## Density and mean nearest-neighbour distance of crystals of space group Pmm2

The table holds density and mean nearest-neighbour distance for 11 crystals of space group Pmm2. The values come from PBEsol calculations run in Quantum ESPRESSO. Unlike the other columns, the mean atomic mass needs no calculation beyond the formula.

| crystal | density (g/cm³) | mean nearest-neighbour distance (Å) | mean atomic mass (u) |
|---|---|---|---|
| MgHgTeSe | 5.879 | 2.66 | 108 |
| FeNiPdPt | 13.215 | 2.60 | 104 |
| ZnCdTeSe | 5.697 | 2.56 | 96 |
| HfPbSO2 | 8.702 | 2.32 | 90 |
| Hf2TaNbN4 | 13.114 | 2.21 | 86 |
| TiTaSiGe | 8.849 | 2.58 | 82 |
| AlGaIn2As4 | 5.127 | 2.51 | 78 |
| In3BAs2P2 | 5.222 | 2.31 | 71 |
| CoPtIrRuSi8 | 7.372 | 2.36 | 64 |
| MgCrPBr | 3.192 | 2.44 | 47 |
| Sr2ScNbO6 | 5.145 | 2.09 | 41 |

Crystals with a higher mean atomic mass mostly have a larger mean nearest-neighbour distance as well. An exception: Hf2TaNbN4, with mean atomic mass 86 u, has a mean nearest-neighbour distance of 2.21 Å, while MgCrPBr, with mean atomic mass 47 u, has 2.44 Å. So Hf2TaNbN4 has the higher mean atomic mass, but its mean nearest-neighbour distance is smaller. Of all entries, MgHgTeSe has the largest mean nearest-neighbour distance, at 2.66 Å, and Sr2ScNbO6 the smallest, at 2.09 Å. Whether each of these crystals can be made is not shown by such calculations. Some of them exist only on paper.